### Crystals that contain scandium: band gap, bulk modulus and mean nearest-neighbour distance

The band gap, bulk modulus and mean nearest-neighbour distance below were calculated for 8 crystals that contain scandium with PBEsol, using VASP.

| crystal | structure | band gap (eV) | bulk modulus (GPa) | mean nearest-neighbour distance (Å) |
|---|---|---|---|---|
| LuScAl2O6 | Fm-3m | 1.789 | 220.5 | 1.963 |
| Sc3PbS4 | Pm-3m | 0.000 | 89.7 | 2.685 |
| ScAl2Rh | P4/mmm | 0.000 | 127.7 | 2.751 |
| ScZrCo4Si4 | Cmmm | 0.000 | 185.8 | 2.350 |
| YScAlN3 | P3m1 | 0.224 | 202.9 | 2.210 |
| Sc3Zn | Cu3Au type | 0.000 | 64.2 | 3.065 |
| Y2ScN3 | P-3m1 | 0.000 | 181.5 | 2.352 |
| Sc2Al3Ni | P-3m1 | 0.000 | 95.0 | 2.709 |

The mean nearest-neighbour distance ranges from 1.963 Å for LuScAl2O6 to 3.065 Å for Sc3Zn. On the whole, the mean nearest-neighbour distance is smaller where the bulk modulus is higher. One exception is ScAl2Rh compared with Sc3PbS4: a higher bulk modulus (127.7 GPa against 89.7 GPa), but a larger mean nearest-neighbour distance (2.751 Å against 2.685 Å).